Films that contain oxygen: ionisation energy, mean nearest-neighbour distance, band gap and surface energy

Here 8 films that contain oxygen are compared by their ionisation energy, mean nearest-neighbour distance, band gap and surface energy, each value calculated with WC as implemented in SIESTA.

```
crystal       crystal structure    film  ionisation energy (eV)  mean nearest-neighbour distance (Å)  band gap (eV)  surface energy (J/m²)
YScO3(010)               P2_1/m   3.7 Å                   4.992                                2.046          3.686                  1.170
HfTiO4(100)               I-4m2   3.9 Å                   7.089                                1.893          3.664                  0.776
LaVO4(100)             I4_1/amd   3.8 Å                   6.689                                1.831          3.419                  0.539
YVO4(110)              I4_1/amd   7.5 Å                   7.273                                1.807          2.685                  0.874
TiO2(100)                rutile  11.6 Å                   7.513                                1.879          2.026                  0.917
Sr2SnO4(110)               Cmce  10.4 Å                   4.867                                2.160          1.987                  1.287
SnSiO4(010)                Cmmm  12.9 Å                   7.384                                1.861          1.160                  1.252
Ag2O(111)                 Pn-3m  10.9 Å                   5.072                                2.055          0.402                  0.652
```

For this set, knowing mean nearest-neighbour distance tells us little about band gap. Of all entries, YScO3(010) shows the largest band gap (3.686 eV), while Ag2O(111) shows the smallest (0.402 eV). Both YScO3(010) and Ag2O(111) have close values of mean nearest-neighbour distance (2.046 Å and 2.055 Å), yet YScO3(010) has a band gap of 3.686 eV and Ag2O(111) one of 0.402 eV.